The table lists the density, volume per atom and formation energy of 14 crystals of two elements, calculated with PET-OMat-S in UPET. The mean atomic masses are determined by the formulas, not by the calculations.

| crystal | structure | mean atomic mass (u) | density (g/cm³) | volume per atom (Å³) | formation energy (eV/atom) |
|---|---|---|---|---|---|
| Si3Sn5 | Cm | 84.7 | 4.7 | 30.1 | 0.15 |
| WS3 | P6/mmm | 70.0 | 4.2 | 27.7 | −0.05 |
| KAu5 | P6/mmm | 170.7 | 12.8 | 22.2 | −0.25 |
| CoSb2 | Pa-3 | 100.8 | 8.2 | 20.3 | −0.03 |
| CaPd2 | cubic Laves | 84.3 | 7.2 | 19.3 | −0.71 |
| Hf2Si | I4/mcm | 128.4 | 11.4 | 18.7 | −0.74 |
| NbW2 | P-3m1 | 153.5 | 15.2 | 16.8 | −0.05 |
| Fe3Sn2 | R-3m | 81.0 | 8.3 | 16.3 | 0.01 |
| Si7C | R3 | 26.1 | 2.7 | 15.9 | 0.27 |
| PdP2 | Pa-3 | 56.1 | 5.9 | 15.9 | −0.42 |
| AlTc2 | I4/mmm | 73.7 | 8.7 | 14.1 | −0.40 |
| MnW | Cmm2 | 119.4 | 14.3 | 13.9 | 0.12 |
| Co2Cu | P4/mmm | 60.5 | 7.4 | 13.7 | 0.76 |
| Ni3Cu | Pmmm | 59.9 | 9.1 | 11.0 | 0.03 |

No crystal in the table exceeds the density of NbW2, which is 15.2 g/cm³, and none falls below that of Si7C, which is 2.7 g/cm³. Sorted by density, the crystals fall roughly into the same order by mean atomic mass. A higher density usually comes with a higher mean atomic mass. Compare Ni3Cu (density 9.1 g/cm³, mean atomic mass 59.9 u) with Si3Sn5 (density 4.7 g/cm³, mean atomic mass 84.7 u). The density is higher for Ni3Cu, but the mean atomic mass is lower, contrary to the tendency. The heavier atoms of Si3Sn5 occupy more space, 30.1 Å³ per atom against 11.0 Å³ for Ni3Cu. As density is the mean atomic mass divided by the volume per atom, Si3Sn5 ends up less dense than Ni3Cu. Of the crystals in the table, 3 contain tungsten. Their mean density is 11.2 g/cm³, against 7.9 g/cm³ for the remaining crystals.